# Calculated density of states near the Fermi level, mean nearest-neighbour distance and density for crystals of space group I4/mmm

Calculations with r2SCAN+D3(BJ) in the unnamed code were carried out for 13 crystals of space group I4/mmm. The table lists the resulting density of states near the Fermi level, mean nearest-neighbour distance and density. The mean atomic mass listed was obtained from the formula of each crystal.

```json
[
  {"crystal": "AuPt3", "DOS within 0.2 eV of the Fermi level (states/eV per atom)": 1.304, "mean nearest-neighbour distance (Å)": 2.798, "density (g/cm³)": 20.9, "mean atomic mass (u)": 195.6},
  {"crystal": "V2Ga", "DOS within 0.2 eV of the Fermi level (states/eV per atom)": 0.832, "mean nearest-neighbour distance (Å)": 2.552, "density (g/cm³)": 7.1, "mean atomic mass (u)": 57.2},
  {"crystal": "V2Al", "DOS within 0.2 eV of the Fermi level (states/eV per atom)": 0.817, "mean nearest-neighbour distance (Å)": 2.549, "density (g/cm³)": 5.2, "mean atomic mass (u)": 43.0},
  {"crystal": "V2Sn", "DOS within 0.2 eV of the Fermi level (states/eV per atom)": 0.630, "mean nearest-neighbour distance (Å)": 2.627, "density (g/cm³)": 7.9, "mean atomic mass (u)": 73.5},
  {"crystal": "V2In", "DOS within 0.2 eV of the Fermi level (states/eV per atom)": 0.629, "mean nearest-neighbour distance (Å)": 2.611, "density (g/cm³)": 7.7, "mean atomic mass (u)": 72.2},
  {"crystal": "HfMo3N4", "DOS within 0.2 eV of the Fermi level (states/eV per atom)": 0.624, "mean nearest-neighbour distance (Å)": 2.160, "density (g/cm³)": 10.5, "mean atomic mass (u)": 65.3},
  {"crystal": "BaCu2As2", "DOS within 0.2 eV of the Fermi level (states/eV per atom)": 0.449, "mean nearest-neighbour distance (Å)": 2.630, "density (g/cm³)": 6.8, "mean atomic mass (u)": 82.9},
  {"crystal": "InAu3Sb2", "DOS within 0.2 eV of the Fermi level (states/eV per atom)": 0.389, "mean nearest-neighbour distance (Å)": 2.767, "density (g/cm³)": 11.6, "mean atomic mass (u)": 158.2},
  {"crystal": "Cu2AgAu", "DOS within 0.2 eV of the Fermi level (states/eV per atom)": 0.274, "mean nearest-neighbour distance (Å)": 2.664, "density (g/cm³)": 12.7, "mean atomic mass (u)": 108.0},
  {"crystal": "Cu3Au", "DOS within 0.2 eV of the Fermi level (states/eV per atom)": 0.271, "mean nearest-neighbour distance (Å)": 2.622, "density (g/cm³)": 12.6, "mean atomic mass (u)": 96.9},
  {"crystal": "AgAu3", "DOS within 0.2 eV of the Fermi level (states/eV per atom)": 0.258, "mean nearest-neighbour distance (Å)": 2.888, "density (g/cm³)": 16.9, "mean atomic mass (u)": 174.7},
  {"crystal": "Ag3Au", "DOS within 0.2 eV of the Fermi level (states/eV per atom)": 0.256, "mean nearest-neighbour distance (Å)": 2.878, "density (g/cm³)": 12.8, "mean atomic mass (u)": 130.1},
  {"crystal": "Ca2CuBr2O2", "DOS within 0.2 eV of the Fermi level (states/eV per atom)": 0.117, "mean nearest-neighbour distance (Å)": 2.371, "density (g/cm³)": 4.4, "mean atomic mass (u)": 47.9}
]
```

A higher density mostly went together with a higher mean atomic mass. Against the tendency, HfMo3N4 shows a higher density than BaCu2As2 (10.5 g/cm³ vs. 6.8 g/cm³), while its mean atomic mass is lower (65.3 u vs. 82.9 u). Although BaCu2As2 had heavier atoms than HfMo3N4, it was less dense. The volume per atom explained this: 20.25 Å³ for BaCu2As2 and 10.37 Å³ for HfMo3N4. As density is mean atomic mass over volume per atom, the volume difference was the reason. The upper end of the density range was 20.9 g/cm³, for AuPt3. The lower end was 4.4 g/cm³, for Ca2CuBr2O2. In the series V2Al 5.2 g/cm³, V2Ga 7.1 g/cm³, V2In 7.7 g/cm³, where one element moved down a group, the density rose at each step.